We calculate the effective hole mass, effective electron mass and minimum direct gap of 8 crystals that contain zinc with AM05, using SIESTA, and collect the values in the table below. The crystal structures come from a prior relaxation with r2SCAN. We take the mean atomic mass from the formula, not from the calculations.

```
crystal               mean atomic mass (u)  hole mass (mₑ)  electron mass (mₑ)  minimum direct gap (eV)
HfZnN2 (I4_1/amd)                       68            0.57                0.37                    1.644
Ba2ZnGe2O7 (P-42_1m)                    50            3.28                0.37                    3.498
ZnGeP2 (I-42d)                          50            0.19                0.35                    1.442
ZnAl3GaCdO8 (R3m)                       33            0.98                0.30                    2.954
Zn6Al3GaO12 (Cm)                        33            1.27                0.26                    1.696
Zn2Cd3Se2S3 (R3m)                       72            0.35                0.11                    0.893
ZnCd5Se3S3 (P3m1)                       80            0.27                0.10                    0.840
Zn5TeSe4 (I-4m2)                        77            0.25                0.10                    1.189
```

ZnGeP2 marks the lower end of the effective hole mass values with 0.19 mₑ, and Ba2ZnGe2O7 the upper end with 3.28 mₑ. In general, the minimum direct gap rises with the effective hole mass, although not in every case.

The tendency does not hold between Zn2Cd3Se2S3 and ZnGeP2: the effective hole mass is 0.35 mₑ for Zn2Cd3Se2S3 and 0.19 mₑ for ZnGeP2, but the minimum direct gap is 0.893 eV for Zn2Cd3Se2S3 and 1.442 eV for ZnGeP2, so Zn2Cd3Se2S3 has the smaller minimum direct gap. Averaged over the 3 crystals that contain oxygen, the effective hole mass is 1.84 mₑ, compared with 0.33 mₑ for the rest.